The table lists 8 films with (11-20) faces that contain oxygen with their mean nearest-neighbour distance and surface energy. We calculate all values with PET-OMAD-S in UPET.

| crystal | crystal structure | film | mean nearest-neighbour distance (Å) | surface energy (J/m²) |
|---|---|---|---|---|
| Al2O3(11-20) | R3m | 10.6 Å | 1.8105 | 1.633 |
| CuRhO2(11-20) | R-3m | 7.7 Å | 1.8493 | 1.427 |
| CoPtO2(11-20) | R-3m | 4.2 Å | 1.8606 | 1.915 |
| MgO(11-20) | wurtzite | 5.0 Å | 1.9302 | 1.493 |
| Zn3CdO4(11-20) | P3m1 | 6.7 Å | 1.9302 | 0.853 |
| W2CO(11-20) | P3m1 | 8.8 Å | 2.0232 | 0.669 |
| MgHfIn2O6(11-20) | P-3m1 | 3.5 Å | 2.0287 | 0.632 |
| Ba2SO(11-20) | P3m1 | 9.2 Å | 2.5813 | 0.187 |

CoPtO2(11-20) has the highest surface energy in the table, at 1.915 J/m². Ba2SO(11-20) has the lowest, at 0.187 J/m². Crystals with a higher surface energy mostly have a smaller mean nearest-neighbour distance. An exception is CoPtO2(11-20) against Al2O3(11-20): CoPtO2(11-20) has the higher surface energy of the two (1.915 J/m² against 1.633 J/m²), yet its mean nearest-neighbour distance of 1.8606 Å is larger than that of Al2O3(11-20) (1.8105 Å).